# Computed work function and net spin moment per atom across films with (10-10) faces

The table below lists the work function and net spin moment per atom of 11 films with (10-10) faces, calculated with PBE in SIESTA. Relaxation of the crystal structures had been carried out with PBEsol beforehand.

```
crystal         crystal structure                     film  work function (eV)  net moment per atom (μB)
Zr3Ti(10-10)                    –  11 Å, Ti at the surface                 3.3                      0.34
AlCo(10-10)                  R-3m                    6.2 Å                 4.1                      0.35
Co2Cu(10-10)                P-3m1                   10.7 Å                 4.2                      1.11
FeCo(10-10)                  R-3m                    4.3 Å                 4.2                      2.24
FeNi(10-10)                  R-3m                    4.3 Å                 4.2                      1.78
CrFeTe2(10-10)              P-3m1                    6.9 Å                 4.3                      1.34
FeSb(10-10)             NiAs type                   10.3 Å                 4.4                      0.83
MnCrTe2(10-10)              P-3m1                   14.2 Å                 4.4                      1.88
CoPd(10-10)                  R-3m                    6.1 Å                 4.6                      1.12
MnCoS2(10-10)               P-3m1                    5.7 Å                 5.0                      0.34
CrPtTe4(10-10)              P-3m1                   13.7 Å                 5.0                      0.44
```

Splitting the table, the 4 crystals that contain iron average 1.55 μB in net spin moment per atom, while the remaining ones average 0.80 μB. Sorting by net spin moment per atom does not bring the work functions into any recognisable pattern.